Calculated densities of states near the Fermi level for crystals of space group I4/mmm

For 6 crystals of space group I4/mmm, the table gives the densities of states near the Fermi level calculated with r2SCAN in the unnamed code. Before these calculations, all structures were relaxed with PBEsol. Mean atomic masses in the table follow from the formulas and are not results of the calculations.

```json
[
  {"crystal": "Pt2Si2Ge", "DOS within 0.2 eV of the Fermi level (states/eV per atom)": 0.24, "mean atomic mass (u)": 103.79},
  {"crystal": "HfTa2C3", "DOS within 0.2 eV of the Fermi level (states/eV per atom)": 0.27, "mean atomic mass (u)": 96.07},
  {"crystal": "Pd2Si2Ge", "DOS within 0.2 eV of the Fermi level (states/eV per atom)": 0.31, "mean atomic mass (u)": 68.33},
  {"crystal": "Sr2MoO4", "DOS within 0.2 eV of the Fermi level (states/eV per atom)": 0.33, "mean atomic mass (u)": 47.88},
  {"crystal": "Ni2Si2Ge", "DOS within 0.2 eV of the Fermi level (states/eV per atom)": 0.44, "mean atomic mass (u)": 49.24},
  {"crystal": "Fe2CoNi2", "DOS within 0.2 eV of the Fermi level (states/eV per atom)": 0.77, "mean atomic mass (u)": 57.60}
]
```

The table shows a tendency for a higher density of states near the Fermi level to go along with a lower mean atomic mass. Not every pair follows this. For Fe2CoNi2, the density of states near the Fermi level is higher than for Sr2MoO4 (0.77 states/eV per atom against 0.33 states/eV per atom), but the mean atomic mass is higher (57.60 u against 47.88 u). The highest density of states near the Fermi level in the table belongs to Fe2CoNi2 (0.77 states/eV per atom), the lowest to Pt2Si2Ge (0.24 states/eV per atom).